# Point defects in crystals that contain tin and their calculated distance to the site's neighbours and change in volume per atom

The distance to the site's neighbours and change in volume per atom of 11 point defects in crystals that contain tin were calculated with PBE+D3(BJ), using CP2K, and are collected in the table.

| crystal | crystal structure | defect | mean distance to neighbours (Å) | change in volume (%) |
|---|---|---|---|---|
| Si3Ge4Sn3C2 | Pmm2 | 25% As | 2.5412 | 0.9 |
| SiGeSn2 | Pmm2 | 12.5% Sb | 2.7802 | 1.9 |
| Si2Sn | P3m1 | 12.5% Sb | 2.6089 | -0.3 |
| GeSn | zinc blende | 12.5% Al | 2.5075 | -2.9 |
| CdSn5O6 | Pm | 8.33% N | 2.2135 | -1.3 |
| SiSn2Pb | Pmm2 | 12.5% In | 2.7148 | -0.9 |
| Ge5Sn3 | P3m1 | Tl-doped, cell of 32 atoms | 2.6664 | 0.2 |
| Ge3Sn | P3m1 | Bi-doped, cell of 36 atoms | 2.8353 | 2.3 |
| SiSn | Imm2 | 6.67% Ge, −1.2% biaxial strain in the (001) plane | 2.6295 | 0.5 |
| SnP | P-3m1 | Pb-doped, cell of 36 atoms | 2.7685 | 0.8 |
| SnS2 | P6_3mc | 6.25% Cl | 2.7826 | 1.3 |

With 2.3 %, Bi-doped Ge3Sn shows the largest change in volume per atom of the crystals listed, whereas GeSn with 12.5% Al shows the smallest change in volume per atom, -2.9 %. A larger change in volume per atom generally goes with a larger distance to the site's neighbours in this set. The tendency does not hold for Si3Ge4Sn3C2 with 25% As relative to SiSn2Pb with 12.5% In: with 0.9 % against -0.9 %, Si3Ge4Sn3C2 with 25% As has the larger change in volume per atom, but its distance to the site's neighbours of 2.5412 Å is smaller than that of SiSn2Pb with 12.5% In, 2.7148 Å.